The following values of mean nearest-neighbour distance, lattice parameter c, minimum optical phonon frequency and maximum zone-centre phonon frequency without LO shift for 8 crystals of the CdI2 type are calculated, not measured. The calculations used PET-MAD-S 1.6 as implemented in UPET.

```
crystal  mean nearest-neighbour distance (Å)   c (Å)  min. optical phonon at Γ (cm⁻¹)  max. phonon at Γ, no LO shift (cm⁻¹)
BaSi2                                   2.73  5.3605                              136                                415.25
Al2Ni                                   2.45  6.0328                              189                                382.23
Al2Cu                                   2.56  6.2519                              157                                350.06
Al2Sn                                   2.88  7.1395                               52                                295.19
Al2Pb                                   2.91  7.3609                               19                                292.30
Al2Ge                                   2.81  6.8612                               56                                274.61
Al2Ga                                   2.82  6.8487                               73                                269.27
In2Cu                                   2.69  6.2373                               62                                189.54
```

On the whole, the minimum optical phonon frequency tends to be lower where the lattice parameter c is larger. Compare Al2Ni and BaSi2: the lattice parameter c is larger for Al2Ni (6.0328 Å as opposed to 5.3605 Å), yet the minimum optical phonon frequency of Al2Ni is higher, at 189 cm⁻¹ against 136 cm⁻¹.